**Maximum shift of a host atom and gap between filled and empty levels across selenium vacancies in crystals that contain selenium**

What follows is a table of 7 selenium vacancies in crystals that contain selenium. The maximum shift of a host atom and gap between filled and empty levels in it were calculated at the r2SCAN level with the unnamed code.

| crystal | crystal structure | defect | max. shift of a host atom (Å) | gap between filled and empty levels (eV) |
|---|---|---|---|---|
| Cd6Se5S | R3 | Se vacancy (site 2 of 3), cell of 23 atoms | 0.8 | 1.532 |
| Ge2Se3S | C2 | Se vacancy (site 2 of 2), cell of 47 atoms | 0.6 | 1.494 |
| ZnCd3HgSe5 | Cm | Se vacancy (site 6 of 6), cell of 39 atoms | 0.9 | 1.323 |
| ZnCd5Hg2Se8 | Cm | Se vacancy (site 1 of 8), cell of 31 atoms | 1.3 | 1.241 |
| Zn3Hg3Te2Se3S | P31m | Se vacancy, cell of 35 atoms | 2.2 | 0.987 |
| MgZn6Te2Se5 | R3m | Se vacancy (site 4 of 5), cell of 41 atoms | 0.8 | 0.968 |
| Sn3PbSe4 | Pm-3m | Se vacancy (next to 6 Sn), cell of 31 atoms | 0.1 | 0.000 |

In this set, the Se vacancy in Zn3Hg3Te2Se3S has the largest maximum shift of a host atom, 2.2 Å, and the Se vacancy in Sn3PbSe4 the smallest, 0.1 Å. Maximum shift of a host atom and gap between filled and empty levels don't seem to be connected in any obvious way here.